## Distance to the site's neighbours and maximum atomic spin moment across point defects in crystals that contain oxygen

Each row holds one of 9 point defects in crystals that contain oxygen, with its distance to the site's neighbours and maximum atomic spin moment as calculated by PBEsol in the unnamed code.

| crystal | crystal structure | defect | mean distance to neighbours (Å) | max. spin moment of an atom (μB) |
|---|---|---|---|---|
| ZrHfTi2O8 | Cmm2 | Bi-doped, cell of 48 atoms | 2.19 | 0.1 |
| FeRuBi2O6 | R3 | Co-doped, cell of 40 atoms | 1.98 | 3.3 |
| ScNbO4 | P2/c | Ge-doped, cell of 48 atoms | 1.92 | 0.2 |
| Tl2O | – | 11.1% N, sheet | 2.51 | 0.5 |
| Al2NiO4 | spinel | Mg-doped, cell of 28 atoms | 2.04 | 1.6 |
| Ca2Co2O5 | Pbam | Pb-doped, cell of 36 atoms | 2.18 | 1.6 |
| MgZnO2 | P-4m2 | Ag-doped, cell of 32 atoms | 2.19 | 0.3 |
| NiCuO4 | Imma | Ga-doped, cell of 24 atoms | 1.98 | 0.1 |
| Nb2O5 | C2/c | Cu-doped, cell of 42 atoms | 1.97 | 1.1 |

Co-doped FeRuBi2O6 and Cu-doped Nb2O5 have nearly the same distance to the site's neighbours (1.98 Å and 1.97 Å) but clearly different maximum atomic spin moments (3.3 μB and 1.1 μB). The maximum atomic spin moment varies without any clear dependence on the distance to the site's neighbours.